The table lists the density, mean nearest-neighbour distance and minimum direct gap of 11 crystals of space group C222, calculated with PBE in SIESTA. Mean atomic masses are taken from the chemical formula rather than from the calculations. The densities are probably slightly low, since PBE usually gives volumes a little larger than measured.

| crystal | mean atomic mass (u) | density (g/cm³) | mean nearest-neighbour distance (Å) | minimum direct gap (eV) |
|---|---|---|---|---|
| TiSi2O6 | 22 | 2.3 | 1.6568 | 4.2 |
| Ti2CO6 | 23 | 2.5 | 1.5790 | 3.2 |
| Ti2GeO6 | 29 | 2.6 | 1.7908 | 3.7 |
| Si2SnO6 | 30 | 3.0 | 1.6721 | 3.0 |
| Ge2SnO6 | 40 | 3.5 | 1.8018 | 2.0 |
| Mg3Te2Se | 68 | 3.9 | 2.7622 | 1.1 |
| Hf2TiO6 | 56 | 4.0 | 1.8738 | 4.4 |
| ZrHf2O6 | 60 | 4.0 | 1.9502 | 4.6 |
| Hf2GeO6 | 58 | 4.4 | 1.8470 | 4.5 |
| ZrGe3O8 | 36 | 5.0 | 1.9534 | 1.9 |
| ZrHf2TiO8 | 52 | 6.3 | 2.0217 | 2.9 |

Where the density is higher, the mean nearest-neighbour distance is usually larger too, although the relation is not strict. Hf2GeO6 does not follow this pattern: its density is higher than that of Mg3Te2Se (4.4 g/cm³ against 3.9 g/cm³), yet its mean nearest-neighbour distance is smaller (1.8470 Å against 2.7622 Å). In terms of mean nearest-neighbour distance, Mg3Te2Se comes top with 2.7622 Å and Ti2CO6 bottom with 1.5790 Å.